## Results for crystals that contain lead: shortest interatomic distance and band gap

For each of 12 crystals that contain lead, the table gives the shortest interatomic distance and band gap as calculated with PBEsol in the unnamed plane-wave code.

<table>
<tr><th>crystal</th><th>structure</th><th>shortest distance (Å)</th><th>band gap (eV)</th></tr>
<tr><td>PbTiO3</td><td>P4mm</td><td>1.762</td><td>1.70</td></tr>
<tr><td>PbTe</td><td>rock salt</td><td>3.221</td><td>0.65</td></tr>
<tr><td>PbClF</td><td>P4/nmm</td><td>2.523</td><td>3.35</td></tr>
<tr><td>PbI2</td><td>2H-MoS2 type</td><td>3.202</td><td>1.39</td></tr>
<tr><td>Ca3PbO</td><td>Pm-3m</td><td>2.400</td><td>0.00</td></tr>
<tr><td>PbBrF</td><td>PbFCl type</td><td>2.523</td><td>2.49</td></tr>
<tr><td>Pb2Au</td><td>I4/mcm</td><td>2.837</td><td>0.00</td></tr>
<tr><td>PbF2</td><td>fluorite</td><td>2.554</td><td>4.31</td></tr>
<tr><td>PbAu2</td><td>cubic Laves</td><td>2.812</td><td>0.00</td></tr>
<tr><td>VPbO3</td><td>cubic perovskite</td><td>1.922</td><td>0.00</td></tr>
<tr><td>Ca3Pb</td><td>Cu3Au type</td><td>3.530</td><td>0.00</td></tr>
<tr><td>PbF2</td><td>anatase</td><td>2.431</td><td>3.99</td></tr>
</table>

Averaged over the 4 crystals that contain fluorine, the band gap is 3.54 eV. For the rest it is 0.47 eV. The shortest interatomic distance does not follow the band gap in any clear way here. Band gaps calculated with PBEsol are usually smaller than measured ones.